We start from a table of 11 crystals of space group Cm. For each one it gives the transverse speed of sound and Young's modulus, as calculated with Stillinger-Weber in LAMMPS.

| crystal | transverse speed of sound (km/s) | Young's modulus (GPa) |
|---|---|---|
| Zn4Cd2Te3S3 | 2.41 | 79.5 |
| Cd6Te4SeS | 2.02 | 60.0 |
| ZnCd6Te6Se | 1.91 | 55.1 |
| Cd6HgTe6Se | 1.81 | 52.5 |
| ZnCd3HgTe5 | 1.73 | 49.5 |
| Zn3CdHg2Te6 | 1.68 | 49.7 |
| ZnHg3Se4 | 1.66 | 56.1 |
| ZnHg3Te2S2 | 1.63 | 53.3 |
| ZnCd2Hg3Te6 | 1.57 | 45.6 |
| HgCdTe2 | 1.56 | 45.1 |
| Hg4Te3Se | 1.37 | 41.0 |

On the whole, a higher Young's modulus goes with a higher transverse speed of sound in this table. A case that runs against it is ZnHg3Se4, whose Young's modulus of 56.1 GPa exceeds the 52.5 GPa of Cd6HgTe6Se, while its transverse speed of sound of 1.66 km/s is lower than the value for Cd6HgTe6Se, 1.81 km/s. Comparing ZnHg3Te2S2 with ZnCd3HgTe5 gives a further exception. With a Young's modulus of 53.3 GPa, ZnHg3Te2S2 lies above ZnCd3HgTe5 at 49.5 GPa, so ZnHg3Te2S2 has the higher Young's modulus. Even so, its transverse speed of sound of 1.63 km/s is lower than the 1.73 km/s found for ZnCd3HgTe5.